### Table of density and volume per atom for crystals that contain tungsten

12 crystals that contain tungsten. Columns: density and volume per atom. Values calculated with PBE, run in VASP 6.6.1. Mean atomic mass: taken from the formula, not computed.

| crystal | structure | mean atomic mass (u) | density (g/cm³) | volume per atom (Å³) |
|---|---|---|---|---|
| AuW | CsCl type | 190 | 18.7 | 16.89 |
| W5C | P-3m1 | 155 | 17.5 | 14.69 |
| WTe | CsCl type | 156 | 13.9 | 18.59 |
| CsW3 | Im-3m | 171 | 13.4 | 21.13 |
| WI | CsCl type | 155 | 13.4 | 19.21 |
| W2Se | P4/nmm | 149 | 13.1 | 18.86 |
| WMo2 | I4/mmm | 125 | 13.0 | 15.96 |
| W3O4 | Pm-3m | 88 | 12.9 | 11.30 |
| GaW | P6_3/mmc | 127 | 10.1 | 20.83 |
| WSe2 | fluorite | 114 | 9.5 | 19.93 |
| WSi5 | F-43m | 54 | 6.4 | 14.05 |
| WSi4 | P3m1 | 59 | 5.8 | 16.98 |

Where the mean atomic mass is higher, the density is mostly higher too. CsW3 vs W5C: the mean atomic mass of CsW3 is higher (171 u vs 155 u), its density lower (13.4 g/cm³ vs 17.5 g/cm³). Contrary to the trend. For CsW3 the mean atomic mass is higher than for W5C, yet CsW3 has the lower density. Its atoms occupy 21.13 Å³ each, those of W5C 14.69 Å³. Range of density: from 5.8 g/cm³ for WSi4 to 18.7 g/cm³ for AuW.